SIESTA calculations with PBEsol+D3 give the band gap, ionisation energy, surface energy and mean nearest-neighbour distance of the 7 films that contain fluorine listed here.

```
crystal      crystal structure    film  band gap (eV)  ionisation energy (eV)  surface energy (J/m²)  mean nearest-neighbour distance (Å)
Li4NF(001)              I4_1/a   9.8 Å           1.27                    2.08                   1.21                                1.896
MgF2(100)               rutile   4.7 Å           6.40                    9.15                   1.00                                1.941
CaCdF4(100)               Pmmn   5.8 Å           3.77                    6.56                   0.91                                2.281
ZnF2(110)               rutile   6.8 Å           3.73                    8.36                   0.78                                1.968
BaIF(100)               P4/nmm   6.9 Å           3.77                    4.56                   0.55                                2.873
Sn2IF3(110)               Cmcm  12.2 Å           2.68                    5.38                   0.35                                2.383
NaAsF6(001)              Fm-3m  12.1 Å           4.62                    9.50                   0.17                                1.837
```

Among these crystals, MgF2(100) shows the largest band gap and Li4NF(001) the smallest, with 6.40 eV and 1.27 eV. Crystals with a higher ionisation energy mostly have a larger band gap as well. The trend does not hold for ZnF2(110) and BaIF(100): with a higher ionisation energy (8.36 eV against 4.56 eV), ZnF2(110) has a smaller band gap (3.73 eV against 3.77 eV).